Point defects in crystals that contain tungsten: substitution energy and density of states near the Fermi level

Calculated values of the substitution energy and density of states near the Fermi level for 10 point defects in crystals that contain tungsten are collected in the table. The calculations used r2SCAN+D3(BJ) in VASP.

| crystal | crystal structure | defect | substitution energy (eV) | DOS within 0.4 eV of the Fermi level (states/eV per atom) |
|---|---|---|---|---|
| NbWS4 | P-6m2 | Fe-doped, cell of 24 atoms | 2.216 | 0.176 |
| Nb2WMoS8 | Pmm2 | P-doped, cell of 24 atoms | 2.042 | 0.443 |
| Ta2W2TeS7 | P3m1 | Bi-doped, cell of 36 atoms | 2.469 | 0.298 |
| TaNbW2Se8 | Pmm2 | As-doped, cell of 24 atoms | 1.776 | 0.344 |
| TaWS4 | P-3m1 | Br-doped, cell of 36 atoms | −0.037 | 0.297 |
| TaWSeS3 | P3m1 | As-doped, cell of 24 atoms | 1.653 | 0.497 |
| TaW3S8 | Pmm2 | Bi-doped, cell of 24 atoms | 5.865 | 0.341 |
| NbW2MoSe8 | Pmm2 | S-doped, cell of 24 atoms | −0.474 | 0.258 |
| Hf3WSe8 | Pmm2 | Br-doped, cell of 24 atoms | −0.574 | 0.465 |
| NbW2Se2S4 | Cm | I-doped, cell of 27 atoms | 1.134 | 0.218 |

Bi-doped TaW3S8 has the highest substitution energy in the table, 5.865 eV, and Br-doped Hf3WSe8 the lowest, −0.574 eV. No clear connection between substitution energy and density of states near the Fermi level appears among the crystals listed. For the 7 crystals that contain sulfur, the substitution energy averages 2.192 eV. The other crystals average 0.243 eV.

The defects are neutral, and their energies are for atoms exchanged with the pure elements.